Below are 9 crystals that contain tin with their formation energy, bulk modulus, mean nearest-neighbour distance and Young's modulus. The values come from PET-OMat-S calculations run in UPET.

| crystal | formation energy (eV/atom) | bulk modulus (GPa) | mean nearest-neighbour distance (Å) | Young's modulus (GPa) |
|---|---|---|---|---|
| Ni2CuSn (Amm2) | −0.1207 | 148.1 | 2.5695 | 138.6 |
| NiCu2Sn (F-43m) | −0.0440 | 128.0 | 2.6195 | 75.7 |
| Zr6AlSn (Pm-3) | −0.3057 | 93.3 | 2.8491 | 105.6 |
| Si12Sn3C (P3m1) | 0.1917 | 78.3 | 2.2682 | 112.1 |
| Si4Ge3Sn (Fmm2) | 0.0629 | 66.7 | 2.4396 | 110.0 |
| Si2Ge3Sn (Cc) | 0.0479 | 60.7 | 2.4577 | 102.5 |
| Si4Ge6SnPb (Cm) | 0.0997 | 58.4 | 2.4647 | 92.5 |
| Si6Ge5Sn5 (Cm) | 0.1361 | 53.8 | 2.5036 | 84.4 |
| SiGe2Sn3 (Imm2) | 0.0568 | 47.2 | 2.5512 | 77.1 |

Among these crystals, Si12Sn3C has the highest formation energy (0.1917 eV/atom) and Zr6AlSn the lowest formation energy (−0.3057 eV/atom). Where the formation energy is higher, the mean nearest-neighbour distance is mostly smaller. Si6Ge5Sn5 and Si4Ge3Sn go against this. Although Si6Ge5Sn5 has the higher formation energy of the two (0.1361 eV/atom and 0.0629 eV/atom), its mean nearest-neighbour distance of 2.5036 Å is larger than the 2.4396 Å of Si4Ge3Sn. The mean formation energy is 0.0992 eV/atom for the 6 crystals that contain silicon and −0.1568 eV/atom for all others.